### Table: lattice parameter a and density of crystals of space group P-31m

Runs in SIESTA 5.4.2 with PBE gave the lattice parameter a and density of the 10 crystals of space group P-31m listed in the table. Unlike the other columns, the mean atomic mass followed directly from the formula.

| crystal | mean atomic mass (u) | a (Å) | density (g/cm³) |
|---|---|---|---|
| V2N | 38.6 | 4.906 | 6.08 |
| Li2HfF6 | 34.0 | 5.066 | 4.90 |
| Cr2N | 39.3 | 4.771 | 6.75 |
| Fe2N | 41.9 | 4.742 | 7.41 |
| Ta2N | 125.3 | 5.316 | 15.42 |
| SrAs2O6 | 37.1 | 5.013 | 4.62 |
| Li2ZrF6 | 24.3 | 5.078 | 3.47 |
| Li2SnF6 | 27.4 | 5.091 | 3.93 |
| Mn6O | 49.4 | 4.563 | 8.02 |
| Nb2N | 66.6 | 5.321 | 8.12 |

Of the crystals in the table, Nb2N had the largest lattice parameter a (5.321 Å) and Mn6O the smallest lattice parameter a (4.563 Å). No clear relation between the mean atomic mass and the lattice parameter a was seen in this table. Series: V2N 4.906 Å, Nb2N 5.321 Å, Ta2N 5.316 Å. Down the group, the lattice parameter a neither rose nor fell all the way.